This table holds calculated longitudinal speed of sound, transverse speed of sound and lattice parameter a for 19 crystals of space group Pmmm that contain platinum. The method was PET-OMat-S, run in UPET.

```
crystal,longitudinal speed of sound (km/s),transverse speed of sound (km/s),a (Å)
CoCuPdPt,4.3,2.2,3.567
PdPt3,3.9,1.5,2.801
Co2CuPt,4.8,2.6,2.630
CoCuAgPt,3.9,1.7,3.488
Mn2Ni5Pt,5.3,3.0,3.635
Co2NiPt,4.9,2.7,2.612
CoNiPt2,4.5,2.4,2.699
TiAlCoPt,5.2,2.6,3.517
Fe2Ni2Pt3Ir,4.2,2.5,3.821
MnNi2Pt,4.7,2.5,2.687
MnFe3Co2Pt2,4.3,2.5,3.702
CoAgPdPt,4.1,2.1,3.845
FePd2Pt,4.0,2.4,2.717
MnCoPdPt,4.5,2.6,3.771
FeNi2Pt,4.9,2.5,2.636
Mn2Zn4FePt,4.5,2.4,2.753
Fe2Ni4PdPt,5.0,2.8,3.731
CoNiPdPt,4.7,2.6,3.645
Ti4Al7Pt,6.4,3.6,3.895
```

Knowing the lattice parameter a of a crystal here does not help to guess its transverse speed of sound.